Table of elastic constant C13 and maximum zone-centre phonon frequency without LO shift: crystals that contain aluminium

This table holds the elastic constant C13 and maximum zone-centre phonon frequency without LO shift of 11 crystals that contain aluminium, calculated with PET-MAD-S 1.6 in UPET 0.3.1.

```
crystal       structure  C13 (GPa)  max. phonon at Γ, no LO shift (cm⁻¹)
AlMo3            P4/mmm        171                                 326.1
Al2Mo            I4/mmm        116                                 327.4
AlGa4BN6           P3m1        100                                1122.4
ZnAl4Cu            I422         66                                 330.4
Al2Ga3InP3N3       P31m         64                                 579.0
Al10WMo            P312         62                                 405.4
Al3Ga4As4N3         R3m         57                                 703.8
V2Al5            P4/mbm         38                                 385.1
LiAl2AgTe4          I-4         30                                 328.7
Al2GaBi3           P3m1         22                                 302.4
Li6Mg5Al           P3m1         11                                 330.7
```

There is no clear tendency linking maximum zone-centre phonon frequency without LO shift and elastic constant C13 among these entries. The maximum zone-centre phonon frequency without LO shift is almost equal for Al2Mo and Li6Mg5Al, 327.4 cm⁻¹ against 330.7 cm⁻¹, yet the elastic constant C13 differs clearly, 116 GPa against 11 GPa. AlGa4BN6 has the highest maximum zone-centre phonon frequency without LO shift in the table, 1122.4 cm⁻¹, and Al2GaBi3 has the lowest maximum zone-centre phonon frequency without LO shift, 302.4 cm⁻¹. Among the entries, 3 crystals contain nitrogen. Their mean maximum zone-centre phonon frequency without LO shift is 801.7 cm⁻¹, while the others average 342.0 cm⁻¹.